## Screening of crystals of space group Pm: density and formation energy

The table below lists the density and formation energy of 15 crystals of space group Pm, calculated with MACE-MPA-0+D3(BJ) in MACE.

| crystal | density (g/cm³) | formation energy (eV/atom) |
|---|---|---|
| AlGa3O6 | 5.437 | -2.256 |
| Al2Ga2As3P | 4.218 | -0.405 |
| Al7Ga2InP10 | 3.017 | -0.498 |
| Al2GaBAs4 | 4.385 | -0.147 |
| Al2GaBP4 | 2.997 | -0.309 |
| AlGaAsP | 3.919 | -0.429 |
| Sb8TeSe5S6 | 5.351 | -0.312 |
| K2TaNbO6 | 5.688 | -2.772 |
| GaIn5P6 | 4.593 | -0.202 |
| Zr2TiPb3O9 | 7.705 | -2.588 |
| Cd4Te3Se | 5.653 | -0.406 |
| GaIn3As4 | 5.421 | -0.205 |
| Hf2GeSnO8 | 8.340 | -2.714 |
| CdGeI4 | 5.415 | -0.784 |
| LaLuY2O6 | 6.982 | -3.740 |

The data suggest an inverse tendency: where the formation energy is higher, the density is usually lower. An exception is GaIn3As4. Its formation energy (-0.205 eV/atom) is higher than that of Al7Ga2InP10 (-0.498 eV/atom), yet its density, 5.421 g/cm³, is higher than the 3.017 g/cm³ of Al7Ga2InP10. The density ranges from 2.997 g/cm³ for Al2GaBP4 to 8.340 g/cm³ for Hf2GeSnO8. It should be kept in mind that such calculations do not show whether every one of these crystals can be synthesised. Some are known only on paper.